Calculated density of states near the Fermi level and volume per atom of crystals that contain tantalum

This table covers 18 crystals that contain tantalum. The density of states near the Fermi level and volume per atom shown for each were computed with HSE06, and the runs were done in the unnamed plane-wave code.

| crystal | DOS within 0.2 eV of the Fermi level (states/eV per atom) | volume per atom (Å³) |
|---|---|---|
| TaWMo4 (Cmmm) | 0.38 | 15.84 |
| TaC (WC type) | 0.66 | 11.41 |
| Ta2GaC (R3m) | 0.29 | 14.13 |
| TaMo3 (Fm-3m) | 0.39 | 15.94 |
| Ta3Rh (Pm-3n) | 0.27 | 16.88 |
| ZrTa2NbSi2 (Fmm2) | 0.49 | 16.72 |
| Ta2Nb4C3 (P-3m1) | 0.21 | 13.85 |
| Ta2C (P-31m) | 0.26 | 13.71 |
| TaNb6 (I4/mmm) | 1.14 | 17.83 |
| TaAlNi2 (Heusler) | 0.36 | 13.06 |
| TaNb2W5 (I4/mmm) | 0.45 | 16.42 |
| TaRu (Cmmm) | 0.63 | 15.63 |
| Hf2TaN (Cmmm) | 0.33 | 16.22 |
| ZrTa2SiC4 (P3m1) | 0.46 | 13.56 |
| Ta2NbCN2 (Pm) | 0.17 | 11.53 |
| ZrTa3Si2 (Fmm2) | 0.45 | 16.67 |
| TaGe (P2_13) | 0.27 | 16.61 |
| Ta2Nb2CN (P3m1) | 0.31 | 13.58 |

We see no clear trend linking the density of states near the Fermi level to the volume per atom in this set. The volume per atom is largest for TaNb6, with 17.83 Å³, and smallest for TaC, with 11.41 Å³. If we split the table, the 7 crystals that contain carbon come to a mean volume per atom of 13.11 Å³, compared with 16.17 Å³ for the remaining ones.